## Calculated density and formation energy of crystals of space group Cm

Here we give the density and formation energy of 12 crystals of space group Cm. The values come from PBEsol calculations in VASP.

```
crystal	density (g/cm³)	formation energy (eV/atom)
InAsP2	4.97	0.0755
Al4In2Sb4AsP	4.55	-0.1179
ZrGe3O8	5.26	-2.1066
TaSi4Ge5	4.92	0.3088
B3AsPN	4.09	-0.0930
ZnCdHgTe3	6.57	-0.2997
Al5InSbAs3P2	3.83	-0.3459
In4Sb3P	5.53	-0.0634
Cu6Te5Se	6.64	-0.0057
ScInO3	5.49	-2.5747
Ta2Nb2WMoC3N3	12.04	-0.7568
ZrTi3S4O4	3.10	-2.1619
```

The formation energy is highest for TaSi4Ge5 (0.3088 eV/atom) and lowest for ScInO3 (-2.5747 eV/atom). In this table, the density and the formation energy show no clear relation.

In4Sb3P and ScInO3 are close in density, with 5.53 g/cm³ and 5.49 g/cm³. In formation energy they are far apart, at -0.0634 eV/atom and -2.5747 eV/atom. Group the crystals that contain oxygen. There are 3 of them, with a mean formation energy of -2.2811 eV/atom. The others average -0.1442 eV/atom. Keep in mind that these calculations do not show whether every crystal can be made. Some exist only on paper.